For 10 crystals of space group Cm, the minimum optical phonon frequency and shear modulus were calculated with Stillinger-Weber, using LAMMPS 22 Jul 2025, and the results are collected in the following table.

| crystal | min. optical phonon at Γ (cm⁻¹) | shear modulus (GPa) |
|---|---|---|
| CdHg2Te3 | 42 | 16.1 |
| Cd3Hg3Te5Se | 37 | 17.7 |
| Cd4HgSe5 | 60 | 28.4 |
| Hg6TeSe2S3 | 42 | 19.7 |
| Cd4HgS5 | 74 | 37.7 |
| CdHg2S3 | 65 | 29.4 |
| Cd5HgTe3Se3 | 57 | 22.6 |
| Hg6Te3SeS2 | 39 | 16.7 |
| Cd4HgTe5 | 47 | 18.7 |
| Zn3CdHg2Se6 | 45 | 25.9 |

- Of the crystals listed, Cd4HgS5 has the highest minimum optical phonon frequency (74 cm⁻¹), while Cd3Hg3Te5Se has the lowest minimum optical phonon frequency (37 cm⁻¹).
- As a rule, though not without exceptions, the minimum optical phonon frequency is higher for those crystals whose shear modulus is higher.
- The trend does not hold for Cd3Hg3Te5Se and CdHg2Te3: although Cd3Hg3Te5Se has the higher shear modulus of the two (17.7 GPa against 16.1 GPa), its minimum optical phonon frequency of 37 cm⁻¹ is lower than the 42 cm⁻¹ of CdHg2Te3.
- The series Cd4HgS5 74 cm⁻¹, Cd4HgSe5 60 cm⁻¹, Cd4HgTe5 47 cm⁻¹ may be considered. A single element is replaced by the next one down its group each time, and the minimum optical phonon frequency is found to decrease at every step.
- The 6 crystals that contain tellurium have a mean minimum optical phonon frequency of 44 cm⁻¹, whereas the mean for the others is 61 cm⁻¹.